Here are mean nearest-neighbour distance, band gap and maximum zone-centre phonon frequency without LO shift for 7 crystals of three elements. Every value was calculated with GFN1-xTB, using tblite.

| crystal | structure | mean nearest-neighbour distance (Å) | band gap (eV) | max. phonon at Γ, no LO shift (cm⁻¹) |
|---|---|---|---|---|
| B7SbN8 | Amm2 | 1.48 | 0.00 | 1539.5 |
| B5SbN6 | R32 | 1.52 | 0.00 | 1525.6 |
| CdAgC12 | P6/mmm | 1.73 | 0.00 | 1480.4 |
| GeSnC8 | R3m | 1.64 | 0.00 | 1195.9 |
| Ag2IBr | P4/nmm | 2.91 | 1.62 | 133.6 |
| Si4SnC5 | Imm2 | 1.92 | 1.81 | 871.1 |
| ZnAg6Cl8 | Fm-3m | 2.62 | 2.06 | 236.9 |

For B7SbN8 the mean nearest-neighbour distance is 1.48 Å, the smallest in the set, whereas Ag2IBr reaches 2.91 Å, the largest. There is a tendency for mean nearest-neighbour distance and maximum zone-centre phonon frequency without LO shift to move in opposite directions: where the mean nearest-neighbour distance is larger, the maximum zone-centre phonon frequency without LO shift is usually lower. CdAgC12 goes against this: its mean nearest-neighbour distance is larger than that of GeSnC8 (1.73 Å against 1.64 Å), yet its maximum zone-centre phonon frequency without LO shift is higher, 1480.4 cm⁻¹ against 1195.9 cm⁻¹.